# Crystals of space group P4mm: elastic constant C13 and transverse speed of sound

The elastic constant C13 and transverse speed of sound of 12 crystals of space group P4mm in this table come from PET-OMat-S calculations in UPET. Unlike the other columns, mean atomic mass needs no calculation beyond the formula. Calculations of this kind leave open whether all these crystals can be made. Some exist only on paper.

| crystal | C13 (GPa) | transverse speed of sound (km/s) | mean atomic mass (u) |
|---|---|---|---|
| Ti5Al10Rh | 78 | 4.120 | 38.25 |
| TaAlCoIr | 168 | 2.621 | 114.77 |
| Fe6Co6NiPt | 160 | 2.563 | 67.32 |
| HfTaNb2N4 | 160 | 3.100 | 75.16 |
| FeCoNi2 | 139 | 2.886 | 58.04 |
| TaAlRhRu | 189 | 2.492 | 102.98 |
| Ti2CoCu | 114 | 3.005 | 54.55 |
| Cd2Fe3Ni3C2 | 108 | 2.823 | 59.25 |
| CoNi2IrSi8 | 137 | 2.758 | 49.43 |
| Co2NiCu4Pt | 144 | 2.546 | 78.23 |
| TiVMnFe | 102 | 3.682 | 52.40 |
| Ti2ZnPd | 107 | 2.729 | 66.88 |

The elastic constant C13 and the mean atomic mass tend to rise together: a higher elastic constant C13 mostly comes with a higher mean atomic mass. An exception: CoNi2IrSi8 has a higher elastic constant C13 than Ti2ZnPd (137 GPa against 107 GPa), while its mean atomic mass is lower (49.43 u against 66.88 u). Of all crystals here, TaAlRhRu has the highest elastic constant C13 and Ti5Al10Rh the lowest. The 3 crystals that contain tantalum have a mean elastic constant C13 of 172 GPa, the others one of 121 GPa.